# Elastic constant C12, mean nearest-neighbour distance and Debye temperature of crystals that contain titanium

For 10 crystals that contain titanium, the elastic constant C12, mean nearest-neighbour distance and Debye temperature were calculated with PBEsol using the unnamed plane-wave code, and the results are collected below.

| crystal | structure | C12 (GPa) | mean nearest-neighbour distance (Å) | elastic Debye temperature (K) |
|---|---|---|---|---|
| Ti2Mo2CN | I-4m2 | 144 | 2.014 | 533.3 |
| Ti2N | rutile | 207 | 2.058 | 724.1 |
| ZrHf2TiC2N2 | P4/mmm | 159 | 2.186 | 647.8 |
| TiTa2NbC4 | I-4m2 | 121 | 2.191 | 689.7 |
| ZrHf2TiN4 | I4/mmm | 117 | 2.206 | 600.2 |
| Ti2V2Si4As3P | I4mm | 30 | 2.515 | 626.7 |
| TiNi3 | Cu3Au type | 163 | 2.516 | 538.9 |
| TiTaSi | P-62m | 121 | 2.555 | 437.0 |
| TiAl2Ru3 | P4/mmm | 145 | 2.595 | 505.7 |
| TiAlIrRu | P4mm | 198 | 2.600 | 446.4 |

As a rule, the Debye temperature goes down as the mean nearest-neighbour distance goes up, though not in every case. TiTa2NbC4 and Ti2Mo2CN go against this: TiTa2NbC4 has a mean nearest-neighbour distance of 2.191 Å and Ti2Mo2CN one of 2.014 Å, but the Debye temperature is 689.7 K for TiTa2NbC4 and 533.3 K for Ti2Mo2CN, so that of TiTa2NbC4 is higher. On average, the Debye temperature comes to 626.4 K for the 4 crystals that contain nitrogen and to 540.7 K for the remaining ones. The Debye temperature ranges from 437.0 K for TiTaSi up to 724.1 K for Ti2N.